Worked example: elastic constant C13 and lattice parameter a of crystals of space group P-4m2 that contain sulfur

This table gives calculated values of elastic constant C13 and lattice parameter a for 6 crystals of space group P-4m2 that contain sulfur. The calculations were done with r2SCAN in VASP. The mean atomic mass is included for comparison. It follows from the formula rather than from the calculations.

| crystal | mean atomic mass (u) | C13 (GPa) | a (Å) |
|---|---|---|---|
| MgHgS2 | 72 | 52.29 | 4.12 |
| CdHgS2 | 94 | 53.97 | 4.19 |
| TlCuS2 | 83 | 54.35 | 3.99 |
| AgGaS2 | 60 | 58.85 | 3.74 |
| CuInS2 | 61 | 61.85 | 3.93 |
| Al3CuAs2S2 | 45 | 62.54 | 3.89 |

The highest elastic constant C13 in this table is that of Al3CuAs2S2, 62.54 GPa, while the lowest is that of MgHgS2, 52.29 GPa. The mean atomic mass and the elastic constant C13 tend to move in opposite directions in this table, although not without exception. Not every pair follows this. The elastic constant C13 of CdHgS2 (53.97 GPa) is higher than that of MgHgS2 (52.29 GPa), even though CdHgS2 has a higher mean atomic mass, 94 u against 72 u. If we pick out the 3 crystals that contain copper, their average elastic constant C13 is 59.58 GPa. For the others, it is 55.04 GPa.